### Crystals that contain indium: minimum direct gaps

PBEsol calculations in VASP supplied the minimum direct gaps of the 10 crystals that contain indium in the following table. Geometries were taken from a prior relaxation with PBE. The mean atomic mass is not a calculated result. It follows directly from the chemical formula.

| crystal | structure | minimum direct gap (eV) | mean atomic mass (u) |
|---|---|---|---|
| InCuC2O6 | R-3 | 0.23 | 29.8 |
| AlGaIn2N4 | Pmm2 | 0.35 | 47.8 |
| Ga3InP4 | P-43m | 0.97 | 56.0 |
| Y2Sc2AlIn3N8 | P2 | 1.06 | 47.0 |
| AlInHgSe2O2 | C2 | 1.11 | 76.0 |
| AlGa3InP5 | Imm2 | 1.32 | 50.6 |
| YAl2InN4 | P3m1 | 1.36 | 39.2 |
| ScAlIn2N4 | P-42m | 1.47 | 44.7 |
| AlInO3 | C2/m | 1.89 | 38.0 |
| In2SiGeO7 | Cm | 2.17 | 40.2 |

The largest minimum direct gap belongs to In2SiGeO7 (2.17 eV) and the smallest to InCuC2O6 (0.23 eV). Between minimum direct gap and mean atomic mass the table reveals no consistent trend.